The following table contains calculated values of the elastic constant C12 and elastic constant C13 for 20 crystals of space group R-3. The calculations were carried out in MACE 0.3.16 with MACE-MPA-0.

\begin{tabular}{lrr}
\hline
crystal & C12 (GPa) & C13 (GPa) \\
\hline
NbRu3O8 & 175 & 238 \\
Ir3RuO8 & 184 & 185 \\
TaV6N7 & 169 & 183 \\
VCrO3 & 171 & 160 \\
AlInO3 & 137 & 108 \\
GaInO3 & 139 & 105 \\
La2ScGaO6 & 197 & 94 \\
LaScB2O6 & 103 & 88 \\
Al10CoMo & 81 & 87 \\
La2GaInO6 & 141 & 86 \\
Mg3SeO6 & 83 & 81 \\
Na2NbBiO6 & 74 & 77 \\
Ca2LaRuO6 & 97 & 73 \\
FeNiSi2O6 & 106 & 61 \\
MgHgC2O6 & 93 & 61 \\
GaCuC2O6 & 82 & 51 \\
BaSnO3 & 86 & 45 \\
LaCu3S3 & 39 & 42 \\
RbSn2As3O12 & 15 & 36 \\
ZnSnCl6 & 5 & 15 \\
\hline
\end{tabular}

For most entries, a higher elastic constant C13 is accompanied by a higher elastic constant C12. An exception is found in Al10CoMo and FeNiSi2O6: Al10CoMo has the higher elastic constant C13 of the two (87 GPa against 61 GPa), yet its elastic constant C12 is lower than that of FeNiSi2O6 (81 GPa against 106 GPa). The mean elastic constant C13 is 165 GPa among the 3 crystals that contain ruthenium and 81 GPa among those that do not. The elastic constant C13 ranges from 15 GPa for ZnSnCl6 to 238 GPa for NbRu3O8. Calculations of this kind do not show whether all of these crystals can be made, and some of them exist only on paper.